Calculations with RPBE in VASP gave the elastic constant C11, elastic constant C12 and lattice parameter a shown here for 7 crystals with the zinc-blende structure.

| crystal | C11 (GPa) | C12 (GPa) | a (Å) |
|---|---|---|---|
| TaGe | 93.95 | 79.3 | 5.9038 |
| InP | 81.49 | 40.6 | 6.0163 |
| SiGe | 124.37 | 42.3 | 5.6540 |
| InSb | 49.19 | 24.1 | 6.7166 |
| GaP | 118.30 | 46.9 | 5.5508 |
| AlP | 122.58 | 57.4 | 5.5386 |
| GaAs | 88.26 | 32.8 | 5.8079 |

Crystals with a higher elastic constant C11 tend to have a smaller lattice parameter a. Against the trend, TaGe, although its elastic constant C11 (93.95 GPa) is higher than that of GaAs (88.26 GPa), has a lattice parameter a of 5.9038 Å, which is larger than the 5.8079 Å of GaAs. The series AlP 5.5386 Å, GaP 5.5508 Å, InP 6.0163 Å shows the lattice parameter a rising at each step as the varied element moves down its group. AlP has the smallest lattice parameter a in the table, at 5.5386 Å. The largest lattice parameter a, 6.7166 Å, is found for InSb.